Using VASP with PBE, we computed the change in volume per atom and distance to the site's neighbours of 14 point defects in crystals that contain cadmium. The results are listed in the table.

| crystal | crystal structure | defect | change in volume (%) | mean distance to neighbours (Å) |
|---|---|---|---|---|
| CdHgTeSe | Pmm2 | 25% Cl | 1.9 | 3.088 |
| ZnCd2TeSe2 | P3m1 | 25% Bi | 4.1 | 2.964 |
| ZnCdHg2Te4 | Pmm2 | In-doped, cell of 32 atoms | 0.8 | 2.888 |
| MgCdHg2Se4 | Pmm2 | Bi-doped, cell of 32 atoms | 1.8 | 2.849 |
| Zn3Cd2S5 | R3m | 20% Sb | 5.5 | 2.792 |
| Li2ZnCdP2 | P-4m2 | 12.5% Pb | 9.3 | 2.722 |
| Zn2CdSe3 | P3m1 | Bi-doped, cell of 24 atoms | 2.8 | 2.694 |
| MgCdSeS | P3m1 | In-doped, cell of 36 atoms | 1.1 | 2.678 |
| Cd5TeSe2S2 | I-4m2 | 20% Ga | -1.3 | 2.671 |
| MgCd2Te3 | P3m1 | As-doped, cell of 24 atoms | -1.9 | 2.642 |
| MgCdTe2 | P-4m2 | S-doped, cell of 32 atoms | -2.3 | 2.573 |
| In2CdO4 | spinel | Au-doped, cell of 28 atoms | 0.3 | 2.255 |
| MgZnCd2O4 | P3m1 | Li-doped, cell of 32 atoms | -2.9 | 2.027 |
| CdGeN2 | P3m1 | 25% Al, +1% biaxial strain in the (0001) plane | -0.5 | 1.820 |

Li2ZnCdP2 with 12.5% Pb came out with the largest change in volume per atom, 9.3 %, and Li-doped MgZnCd2O4 with the smallest change in volume per atom, -2.9 %. When the crystals were compared, those with a larger change in volume per atom mostly also had a larger distance to the site's neighbours. Li2ZnCdP2 with 12.5% Pb and CdHgTeSe with 25% Cl went against this. With 9.3 %, Li2ZnCdP2 with 12.5% Pb had a larger change in volume per atom than CdHgTeSe with 25% Cl, which had 1.9 %. Even so, the distance to the site's neighbours of Li2ZnCdP2 with 12.5% Pb, 2.722 Å, was smaller than that of CdHgTeSe with 25% Cl, 3.088 Å. A second departure from the tendency appeared for Bi-doped Zn2CdSe3 against In-doped ZnCdHg2Te4. The larger change in volume per atom belonged to Bi-doped Zn2CdSe3 (2.8 %, compared with 0.8 % for In-doped ZnCdHg2Te4), but the distance to the site's neighbours we calculated for Bi-doped Zn2CdSe3 (2.694 Å) is smaller than that for In-doped ZnCdHg2Te4 (2.888 Å). Averaged over the 5 crystals that contain magnesium, the change in volume per atom was -0.8 %. For the other crystals it was 2.5 %.